The following table collects calculated values of the Debye temperature, elastic constant C11, Poisson's ratio and elastic constant C13 for 8 crystals of three elements. Each value was obtained with PET-OMAD-S, as implemented in UPET 0.3.1.

| crystal | elastic Debye temperature (K) | C11 (GPa) | Poisson's ratio | C13 (GPa) |
|---|---|---|---|---|
| Hg4Se3S (P-4m2) | 144.9 | 77 | 0.3790 | 47 |
| CdSnP2 (I-42d) | 283.0 | 86 | 0.2863 | 48 |
| SnPb6S7 (R-3) | 209.4 | 87 | 0.2943 | 45 |
| ZnNiCu2 (P4/mmm) | 395.2 | 206 | 0.3193 | 130 |
| W2MoO9 (P-3m1) | 614.6 | 382 | 0.2741 | 184 |
| TaV4Si3 (I4/mcm) | 531.4 | 394 | 0.2645 | 100 |
| TaMoN (R3m) | 403.2 | 413 | 0.3446 | 233 |
| Ta4NbC5 (I4/mmm) | 505.7 | 493 | 0.2839 | 133 |

The Poisson's ratio ranges from 0.2645 for TaV4Si3 to 0.3790 for Hg4Se3S. Where the Poisson's ratio is higher, the Debye temperature is mostly lower.

The tendency does not hold for TaMoN and CdSnP2: TaMoN has the higher Poisson's ratio, 0.3446 against 0.2863, but a higher Debye temperature, 403.2 K against 283.0 K. CdSnP2 and Ta4NbC5 have nearly the same Poisson's ratio, at 0.2863 and 0.2839. Their Debye temperatures, however, differ clearly: 283.0 K and 505.7 K.